Computed band gaps for crystals of space group P1

Listed below are the band gaps of 10 crystals of space group P1, as calculated with rev-vdW-DF2 using CP2K. The mean atomic mass is given for reference and is derived from the chemical formula alone.

```
crystal	band gap (eV)	mean atomic mass (u)
ZrHf2TiCl16	2.4	53
YAl2Ga2InN6	1.8	40
ZnCdAsPS6	1.5	48
LiZnPTeSe3	0.9	67
Cd4AsPCl2	0.2	78
ZnCu2SnSeS3	0.0	61
ZnCu2SnSe3S	0.0	73
ZnCu2SnTeSe2S	0.0	79
Nb3Se2S4	0.0	63
Ta3NbV2N3	0.0	87
```

The 5 crystals that contain selenium have a mean band gap of 0.2 eV, whereas the mean for the remaining crystals is 1.2 eV. The mean atomic masses and band gaps in the table are broadly anticorrelated: crystals with a higher mean atomic mass mostly show a smaller band gap. One deviation from the trend is found when Cd4AsPCl2 is compared with ZnCu2SnSeS3: with a higher mean atomic mass (78 u against 61 u), Cd4AsPCl2 nevertheless has a band gap that is larger (0.2 eV against 0.0 eV).